Comparison of bismuth-doped crystals by change in volume per atom and distance to the site's neighbours

This entry collects 7 bismuth-doped crystals. For each one, the change in volume per atom and distance to the site's neighbours were calculated with PET-MAD-S 1.6, and the runs were done in UPET.

<table>
<tr><th>crystal</th><th>crystal structure</th><th>defect</th><th>change in volume (%)</th><th>mean distance to neighbours (Å)</th></tr>
<tr><td>AgAu2Sn</td><td>P-6m2</td><td>Bi-doped, cell of 32 atoms</td><td>0.629</td><td>2.9229</td></tr>
<tr><td>Si3Ge5</td><td>P-43m</td><td>Bi-doped, cell of 32 atoms</td><td>2.343</td><td>2.6868</td></tr>
<tr><td>Au2Pb</td><td>cubic Laves</td><td>Bi-doped, cell of 24 atoms</td><td>-0.006</td><td>3.3787</td></tr>
<tr><td>SnPb5Se2S4</td><td>Cm</td><td>Bi-doped, cell of 36 atoms</td><td>0.149</td><td>2.9097</td></tr>
<tr><td>SnS2</td><td>Fd-3m</td><td>Bi-doped, cell of 24 atoms</td><td>2.809</td><td>2.7774</td></tr>
<tr><td>PbSe2</td><td>I4/mcm</td><td>Bi-doped, cell of 24 atoms</td><td>-0.804</td><td>3.1145</td></tr>
<tr><td>OsO2</td><td>P4_2/mnm</td><td>Bi-doped, cell of 24 atoms</td><td>5.359</td><td>2.2152</td></tr>
</table>

Of all entries, Bi-doped Au2Pb has the largest distance to the site's neighbours (3.3787 Å) and Bi-doped OsO2 has the smallest distance to the site's neighbours (2.2152 Å). Crystals with a larger distance to the site's neighbours tend to have a smaller change in volume per atom, though the trend has exceptions. There are exceptions, Bi-doped AgAu2Sn among them. Its distance to the site's neighbours (2.9229 Å) is larger than that of Bi-doped SnPb5Se2S4 (2.9097 Å), while its change in volume per atom (0.629 %) is larger than that of Bi-doped SnPb5Se2S4 (0.149 %). A mean distance to the site's neighbours of 3.1343 Å is found for the 3 crystals that contain lead, against 2.6506 Å for the remaining ones.